**Table of substitution energy, distance to the site's neighbours and change in volume per atom for point defects in crystals that contain selenium**

We have now calculated the substitution energy, distance to the site's neighbours and change in volume per atom for 6 point defects in crystals that contain selenium, using rev-vdW-DF2 in VASP 6.6.1, and the results are collected in the table.

| crystal | crystal structure | defect | substitution energy (eV) | mean distance to neighbours (Å) | change in volume (%) |
|---|---|---|---|---|---|
| W2Mo2Te7Se | P3m1 | In-doped, cell of 36 atoms | 3.06 | 2.957 | 2.0 |
| TaMoTe2Se2 | P-6m2 | Bi-doped, cell of 24 atoms | 1.21 | 2.915 | −0.2 |
| Sn2SeS3 | P3m1 | Te-doped, cell of 36 atoms | 0.82 | 2.896 | 2.0 |
| HfTiTe2Se2 | Pm | Sb-doped, cell of 24 atoms | 1.11 | 2.887 | −0.9 |
| TiPtTe2Se2 | P-3m1 | Rh-doped, cell of 24 atoms | −0.17 | 2.633 | −0.7 |
| TaPtSe4 | P-3m1 | Fe-doped, cell of 24 atoms | 0.24 | 2.400 | −2.4 |

As a rough rule here, the higher the substitution energy, the larger the distance to the site's neighbours. The trend does not hold for Sb-doped HfTiTe2Se2 compared with Te-doped Sn2SeS3. With 1.11 eV against 0.82 eV, Sb-doped HfTiTe2Se2 has the higher substitution energy, but its distance to the site's neighbours of 2.887 Å is smaller than that of Te-doped Sn2SeS3, which is 2.896 Å. Of the crystals in the table, In-doped W2Mo2Te7Se has the highest substitution energy, at 3.06 eV, and Rh-doped TiPtTe2Se2 the lowest, at −0.17 eV. All defects here are neutral. Their energies refer to atoms exchanged with the pure elements.